Using LAMMPS with Stillinger-Weber, we computed the mean nearest-neighbour distance, longitudinal speed of sound, Debye temperature and Young's modulus of 7 crystals that contain mercury. The table gives the values.

| crystal | mean nearest-neighbour distance (Å) | longitudinal speed of sound (km/s) | elastic Debye temperature (K) | Young's modulus (GPa) |
|---|---|---|---|---|
| CdHgS2 (Cm) | 2.5298 | 4.1 | 258 | 83 |
| Hg2SeS (P6_3mc) | 2.5614 | 3.3 | 183 | 57 |
| Hg4TeS3 (I-42m) | 2.5756 | 3.3 | 181 | 56 |
| HgCdSe2 (P-4m2) | 2.6244 | 3.5 | 205 | 64 |
| Cd5Hg3Te6SeS (P1) | 2.6867 | 3.3 | 181 | 52 |
| CdHg3Te3Se (Cm) | 2.7166 | 3.0 | 157 | 45 |
| Cd5HgTe6 (P31m) | 2.8017 | 3.3 | 179 | 50 |

There was a general trend in the table for the Debye temperature to be higher when the Young's modulus was higher. The Young's modulus was highest for CdHgS2 (83 GPa) and lowest for CdHg3Te3Se (45 GPa).